Calculated maximum zone-centre phonon frequency without LO shift, Poisson's ratio, transverse speed of sound and bulk modulus of crystals that contain platinum

Listed below are the maximum zone-centre phonon frequency without LO shift, Poisson's ratio, transverse speed of sound and bulk modulus of 8 crystals that contain platinum. All values were calculated with MACE-MPA-0 in MACE 0.3.16.

```
crystal             max. phonon at Γ, no LO shift (cm⁻¹)  Poisson's ratio  transverse speed of sound (km/s)  bulk modulus (GPa)
Ni4Pt4Si5Ge3 (Pm)                                 411.87            0.321                              2.51                 154
Pd5PtC2 (C2)                                      446.63            0.395                              1.71                 148
CoPt3Si4 (I4mm)                                   365.40            0.340                              2.53                 203
FeCoPt2 (I-4m2)                                   181.28            0.326                              2.39                 221
Fe4Co3Pt (Cmmm)                                   266.57            0.334                              2.79                 209
PtRu3Si2Ge2 (Amm2)                                274.79            0.320                              2.62                 170
FeNi2Pt (Pmm2)                                    249.27            0.304                              2.81                 213
FeNi2Pt (Imma)                                    269.49            0.296                              2.90                 217
```

FeCoPt2 has the highest bulk modulus in the table (221 GPa), and Pd5PtC2 has the lowest bulk modulus (148 GPa). Where the bulk modulus is higher, the maximum zone-centre phonon frequency without LO shift is mostly lower. One exception is CoPt3Si4, whose bulk modulus (203 GPa) is higher than that of PtRu3Si2Ge2 (170 GPa) while its maximum zone-centre phonon frequency without LO shift (365.40 cm⁻¹) is higher than that of PtRu3Si2Ge2 (274.79 cm⁻¹). Averaged over the 4 crystals that contain iron, the bulk modulus is 215 GPa. The remaining crystals average 169 GPa.